# Crystals of space group P-6m2 compared by density, mean nearest-neighbour distance and minimum direct gap

Here we collect the density, mean nearest-neighbour distance and minimum direct gap of 10 crystals of space group P-6m2. Every value was calculated with LDA, using SIESTA.

```
crystal   density (g/cm³)  mean nearest-neighbour distance (Å)  minimum direct gap (eV)
AlBN2               2.338                               1.6452                    2.245
GaBN2               3.730                               1.6848                    1.690
WMo3Se8             7.806                               2.5289                    1.411
Pb4Se3S             6.728                               2.9280                    1.038
MgGeTeSe            3.856                               2.6448                    0.721
GaTlS2              6.030                               2.4686                    0.250
Y2CuAgO4            5.620                               1.9951                    2.551
Mo2Te3Se            7.884                               2.6530                    0.675
Pb6TeSe5            6.896                               2.9899                    0.790
BN                  2.451                               1.4458                    4.174
```

A larger mean nearest-neighbour distance mostly goes with a higher density here, although the trend is not strict. Not all crystals follow this pattern. The mean nearest-neighbour distance is larger for Pb4Se3S (2.9280 Å) than for WMo3Se8 (2.5289 Å), whereas the density of Pb4Se3S (6.728 g/cm³) is lower than that of WMo3Se8 (7.806 g/cm³). Of all the crystals in the table, Mo2Te3Se has the highest density at 7.884 g/cm³, while AlBN2 has the lowest density at 2.338 g/cm³.